**Calculated density of states near the Fermi level and work function of films that contain nickel**

So far, 14 films that contain nickel have been calculated with r2SCAN in VASP, and their density of states near the Fermi level and work function are listed in the table. Relaxation of the structures had been done with PBEsol before this step.

```
crystal         crystal structure                     film  DOS within 0.2 eV of the Fermi level (states/eV per atom)  work function (eV)
NiPdSi2(010)                    –  11 Å, Si at the surface                                                      0.308               4.764
NiPdSiGe(110)                Pmm2                    7.0 Å                                                      0.343               4.805
Al3Ni(010)                   Pnma                    7.3 Å                                                      0.439               3.739
NiTeSe(11-20)                P3m1                    9.3 Å                                                      0.440               4.871
BaNi2As2(001)                C2/m                    7.8 Å                                                      0.520               4.134
MnFeNiPd(110)                P4mm                    5.7 Å                                                      0.578               4.449
HfNiSiGe(010)              P2_1/m                    7.3 Å                                                      0.635               4.462
LaNi2SiGe(110)               I4mm                    4.1 Å                                                      0.695               3.819
Co2Ni(110)                 I4/mmm                    5.2 Å                                                      0.783               4.563
Ni3S2(0001)                   R32                    9.3 Å                                                      0.788               5.336
Fe5Ni2(100)                  C2/m                    8.2 Å                                                      0.816               4.544
FeNi2(001)                   P2/m                   12.1 Å                                                      0.827               5.061
Ni2Ge(010)                   Pnma                    3.8 Å                                                      1.068               4.773
NiPtRu2(010)                   Cm                    8.0 Å                                                      1.432               4.680
```

At 1.432 states/eV per atom, the density of states near the Fermi level of NiPtRu2(010) is the highest in the set, while NiPdSi2(010) comes lowest with 0.308 states/eV per atom. Here, work function seems unrelated to density of states near the Fermi level. Of the crystals listed, 3 contain palladium. Their mean density of states near the Fermi level is 0.410 states/eV per atom, while the remaining ones average 0.768 states/eV per atom.